### Computed density and volume per atom of crystals that contain silicon

RPBE calculations in SIESTA 5.4.2 supplied the density and volume per atom of the 14 crystals that contain silicon in the following table.

```
crystal    structure  density (g/cm³)  volume per atom (Å³)
Ti3SiO8         Cmmm             4.08                10.174
CoSi           P2_13             6.53                11.065
NiSi       CsCl type             6.13                11.762
CoNiSiGe          Pm             6.91                13.116
Si2C            P3m1             2.86                13.218
TiMoSi3Ge         C2             5.68                14.643
V2SiGe3         Amm2             6.49                14.826
SiGeO4          P2_1             3.02                15.103
Cu4SiCO6          C2             3.54                15.259
HgSiCS          P3m1             6.80                16.662
LaIrSi3         I4mm             7.42                18.584
Si4Ge           R-3m             2.83                21.743
SiGe2Sn           Cm             4.51                26.905
Si9GeSn6         R3m             3.99                26.994
```

The volume per atom ranges from 10.174 Å³ for Ti3SiO8 to 26.994 Å³ for Si9GeSn6. No clear relation between the density and the volume per atom appears in this table. For each crystal the density follows from the mean atomic mass divided by the volume per atom, the former in u and the latter in Å³. The factor 1.6605 converts this to g/cm³. A mean volume per atom of 19.047 Å³ is found for the 7 crystals that contain germanium, and of 13.818 Å³ for the rest. With nearly equal density, 2.86 g/cm³ for Si2C and 2.83 g/cm³ for Si4Ge, the two crystals differ clearly in volume per atom: 13.218 Å³ against 21.743 Å³.